### Tabulated maximum zone-centre phonon frequency without LO shift and mean nearest-neighbour distance for crystals of three elements

Collected below are the maximum zone-centre phonon frequency without LO shift and mean nearest-neighbour distance of 12 crystals of three elements, obtained from vdW-DF-cx calculations carried out with VASP 6.6.1.

```
crystal,structure,"max. phonon at Γ, no LO shift (cm⁻¹)",mean nearest-neighbour distance (Å)
HfSnO4,P-4m2,686,2.043
ZrHfO4,P-4m2,658,2.073
TiGeO3,cubic perovskite,581,2.084
LaNbO3,cubic perovskite,674,2.197
Zn2TeS,R3m,294,2.410
AlGaNi2,Heusler,310,2.488
MoTeS,R3m,408,2.520
AlGaRu2,P4/mmm,327,2.587
AlGaIr2,P4/mmm,370,2.606
CdSnS2,P4/mmm,199,2.791
GaInSe2,P4/mmm,155,2.828
CdPbS2,P4/mmm,192,2.842
```

The table shows a general tendency for the mean nearest-neighbour distance to decrease with increasing maximum zone-centre phonon frequency without LO shift, even if individual crystals depart from it. A comparison of AlGaIr2 with Zn2TeS runs the other way. With 370 cm⁻¹ against 294 cm⁻¹, the maximum zone-centre phonon frequency without LO shift of AlGaIr2 is higher, while its mean nearest-neighbour distance, 2.606 Å against 2.410 Å, is larger. The highest maximum zone-centre phonon frequency without LO shift in the table, 686 cm⁻¹, belongs to HfSnO4, whereas GaInSe2 has the lowest, 155 cm⁻¹. Taken together, the 4 crystals that contain oxygen reach a mean maximum zone-centre phonon frequency without LO shift of 650 cm⁻¹. For the remaining crystals the mean is 282 cm⁻¹.